# Point defects in crystals that contain silicon: maximum atomic spin moment and gap between filled and empty levels

The following table gives maximum atomic spin moment and gap between filled and empty levels for 13 point defects in crystals that contain silicon. Each value is a calculated one. The method is r2SCAN, and the program is VASP. A separate relaxation with PBE gave the crystal structures used here.

\begin{tabular}{lrrrr}
\hline
crystal & crystal structure & defect & max. spin moment of an atom (μB) & gap between filled and empty levels (eV) \\
\hline
Si2GeN4 & P2\_1/m & C-doped, cell of 28 atoms & 0.408 & 1.250 \\
Si3N4 & P6\_3/m & 6.25\% C & 0.388 & 1.229 \\
SnSiO4 & I4\_1/amd & Si vacancy, cell of 35 atoms & 0.754 & 1.146 \\
Zr2SiGeO8 & I-4 & Ta-doped, cell of 24 atoms & 0.742 & 0.831 \\
Li2Si2O5 & Ccc2 & B-doped, cell of 36 atoms & 0.563 & 0.762 \\
MgSiN2 & R3m & C-doped, cell of 28 atoms & 0.118 & 0.000 \\
TiPtSi & half-Heusler & 25\% Mn & 3.886 & 0.000 \\
SiGe5N8 & Pm & Ge vacancy (site 2 of 5), cell of 27 atoms & 0.784 & 0.000 \\
Hf2SiSnO8 & I-4m2 & Hf vacancy (4-fold site), cell of 23 atoms & 0.483 & 0.000 \\
SiGeO4 & I-4 & Ga-doped, +2.25\% biaxial strain in the (001) plane, cell of 24 atoms & 0.188 & 0.000 \\
RuSi & P2\_13 & Si-on-Ru antisite, cell of 32 atoms & 0.001 & 0.000 \\
SiGe & P-6m2 & Mn-doped, cell of 36 atoms & 3.593 & 0.000 \\
OsSi & P2\_13 & Si-on-Os antisite, cell of 32 atoms & 0.183 & 0.000 \\
\hline
\end{tabular}

In this table, the maximum atomic spin moment of TiPtSi with 25% Mn is the largest, at 3.886 μB. That of the Si-on-Ru antisite in RuSi is the smallest, at 0.001 μB. There is no clear trend between the maximum atomic spin moment and the gap between filled and empty levels among these crystals.